# Crystals that contain titanium: density of states near the Fermi level and Fermi velocity

We now look at 9 crystals that contain titanium. Their density of states near the Fermi level and Fermi velocity, as given below, come from LDA (VWN) calculations carried out in FLEUR. The crystal structures were not relaxed with the same method. That step had already been done with PBE.

```
crystal  structure  DOS within 0.2 eV of the Fermi level (states/eV per atom)  mean Fermi velocity (×10⁵ m/s)
HfTi          Cmmm                                                      1.949                           2.946
TiAl       WC type                                                      1.301                           2.850
TiMo          Cmmm                                                      1.209                           4.436
TiAl        P4/mmm                                                      0.918                           3.630
TiTaRu2     P4/mmm                                                      0.842                           2.947
TiVSi2        Cmmm                                                      0.658                           3.275
TiSi          Cmmm                                                      0.602                           4.233
ZrTiSi2       Cmmm                                                      0.568                           3.622
TiH2        I4/mmm                                                      0.431                           2.213
```

Among these crystals, HfTi has the highest density of states near the Fermi level, at 1.949 states/eV per atom, and TiH2 the lowest density of states near the Fermi level, at 0.431 states/eV per atom. For this set of crystals, the density of states near the Fermi level and the Fermi velocity vary without any clear link between them. The mean density of states near the Fermi level is 0.609 states/eV per atom among the 3 crystals that contain silicon and 1.108 states/eV per atom among the rest.